## Calculated volume per atom and maximum zone-centre phonon frequency without LO shift of crystals of space group P3m1

We calculated the volume per atom and maximum zone-centre phonon frequency without LO shift of 10 crystals of space group P3m1 with PET-OMat-S+D3(BJ) in UPET and give the results in the table. The mean atomic mass needs no calculation of the crystal. It is fixed by the chemical formula.

| crystal | volume per atom (Å³) | mean atomic mass (u) | max. phonon at Γ, no LO shift (cm⁻¹) |
|---|---|---|---|
| Bi2TeSe | 31.493 | 156.1 | 159.2 |
| CdHgTeS | 30.045 | 118.2 | 257.5 |
| AgAuBr2 | 26.287 | 116.2 | 143.1 |
| In4SeS3 | 27.118 | 79.3 | 284.6 |
| SnSeS | 24.131 | 76.6 | 308.2 |
| MgCdSeS | 25.475 | 61.9 | 339.3 |
| Ga4SeS3 | 22.233 | 56.8 | 347.9 |
| Al2GaIn3P6 | 22.794 | 54.5 | 450.8 |
| ZnGeN2 | 11.663 | 41.5 | 755.1 |
| Al4SeS3 | 22.173 | 35.4 | 482.6 |

As a tendency, the crystals with the higher mean atomic masses are those with the lower maximum zone-centre phonon frequencies without LO shift, with some exceptions. Compare Bi2TeSe and AgAuBr2: the mean atomic mass is 156.1 u for Bi2TeSe and 116.2 u for AgAuBr2, while the maximum zone-centre phonon frequency without LO shift is 159.2 cm⁻¹ and 143.1 cm⁻¹. So here the higher mean atomic mass goes with the higher maximum zone-centre phonon frequency without LO shift.

Replacing one element by the next heavier one of its group lowers the maximum zone-centre phonon frequency without LO shift each time: Al4SeS3 482.6 cm⁻¹, Ga4SeS3 347.9 cm⁻¹, In4SeS3 284.6 cm⁻¹. The maximum zone-centre phonon frequency without LO shift ranges from 143.1 cm⁻¹ for AgAuBr2 up to 755.1 cm⁻¹ for ZnGeN2.